### Mean nearest-neighbour distance, density, lattice parameter c and formation energy of crystals of space group Pbcn that contain oxygen

This table gives calculated values of the mean nearest-neighbour distance, density, lattice parameter c and formation energy for 10 crystals of space group Pbcn that contain oxygen. The calculations used PBEsol as implemented in Quantum ESPRESSO.

```
crystal  mean nearest-neighbour distance (Å)  density (g/cm³)  c (Å)  formation energy (eV/atom)
PbO2                                   2.141              9.7   5.47                      -0.914
In2O3                                  2.138              7.5   5.60                      -1.648
GeO2                                   1.877              6.3   4.79                      -1.730
SnO2                                   2.045              7.0   5.26                      -1.737
Ga2O3                                  1.944              6.6   5.12                      -1.883
CrO2                                   1.878              5.1   4.82                      -1.965
TaAlO4                                 1.892              7.5   4.77                      -3.007
Al2O3                                  1.866              4.0   4.95                      -3.021
TiO2                                   1.869              4.4   4.88                      -3.143
ZrO2                                   2.039              5.6   5.19                      -3.478
```

Crystals with a larger mean nearest-neighbour distance tend to have a larger lattice parameter c as well. The trend does not hold everywhere. Compared with Al2O3, TaAlO4 has a larger mean nearest-neighbour distance (1.892 Å against 1.866 Å), but its lattice parameter c is smaller (4.77 Å against 4.95 Å). The lattice parameter c ranges from 4.77 Å for TaAlO4 to 5.60 Å for In2O3.